The density of states near the Fermi level, minimum optical phonon frequency and volume per atom of crystals that contain cadmium

The following table holds the density of states near the Fermi level, minimum optical phonon frequency and volume per atom of 10 crystals that contain cadmium. Each value was obtained from an LDA calculation in CP2K 2026.2.

\begin{tabular}{lrrrr}
\hline
crystal & structure & DOS within 0.2 eV of the Fermi level (states/eV per atom) & min. optical phonon at Γ (cm⁻¹) & volume per atom (Å³) \\
\hline
Ti3CdC & Pm-3m & 0.7 & 164 & 14.36 \\
CdSn3O4 & Amm2 & 0.1 & 72 & 16.39 \\
CdCoSb2S2 & Pm & 0.3 & 68 & 20.03 \\
GaCdCu & Pmmm & 0.3 & 53 & 17.28 \\
LaCd4 & I4/mmm & 0.7 & 48 & 24.21 \\
CdSn3S4 & Pm-3m & 0.2 & 47 & 22.14 \\
CdSiAs2 & P3m1 & 0.4 & 42 & 23.86 \\
CdSiSb2 & P3m1 & 0.4 & 31 & 29.66 \\
CdHgTeSe & P4/mmm & 0.4 & 22 & 24.47 \\
CdSnTeSe & P4/mmm & 0.2 & -37 & 26.08 \\
\hline
\end{tabular}

On the whole, the crystals with the larger volume per atom are those with the lower minimum optical phonon frequency. Compare CdCoSb2S2 with GaCdCu. The volume per atom is 20.03 Å³ for CdCoSb2S2 and 17.28 Å³ for GaCdCu. The minimum optical phonon frequency, however, is 68 cm⁻¹ for CdCoSb2S2 and 53 cm⁻¹ for GaCdCu, so it is higher for CdCoSb2S2. The minimum optical phonon frequency is highest for Ti3CdC (164 cm⁻¹). It is lowest for CdSnTeSe (-37 cm⁻¹).

Some frequencies in the table are given as negative values. These values represent imaginary frequencies. They show that the structure is not stable in its present form.